# Calculated change in volume per atom and distance to the site's neighbours of point defects in crystals that contain rubidium

This entry collects change in volume per atom and distance to the site's neighbours for 9 point defects in crystals that contain rubidium. The values come from r2SCAN calculations carried out in VASP.

| crystal | crystal structure | defect | change in volume (%) | mean distance to neighbours (Å) |
|---|---|---|---|---|
| RbBi2 | cubic Laves | 12.5% K | −0.44 | 4.009 |
| RbAu | CsCl type | 25% Pt | −2.97 | 3.513 |
| RbBr | rock salt | O-doped, cell of 32 atoms | −2.31 | 3.203 |
| RbIn6Ag4 | P-6m2 | 8.33% Hg | 1.17 | 3.028 |
| Rb5CuSe3 | P-62m | Te-doped, cell of 27 atoms | 2.04 | 2.663 |
| Rb3Cr2Cl9 | P6_3/mmc | Br-doped, cell of 28 atoms | 1.08 | 2.601 |
| Rb3KZnP2 | R3m | 25% Se | 5.10 | 2.365 |
| Rb2SiF6 | Fm-3m | H-doped, cell of 36 atoms | −0.16 | 1.521 |
| RbNa2BO3 | Pmmn | 16.7% H | 34.32 | 1.253 |

As a rule, though not always, a larger distance to the site's neighbours comes with a smaller change in volume per atom. Te-doped Rb5CuSe3 does not follow this pattern: its distance to the site's neighbours is larger than that of H-doped Rb2SiF6 (2.663 Å against 1.521 Å), yet its change in volume per atom is larger (2.04 % against −0.16 %). In terms of distance to the site's neighbours, RbBi2 with 12.5% K comes top with 4.009 Å and RbNa2BO3 with 16.7% H bottom with 1.253 Å.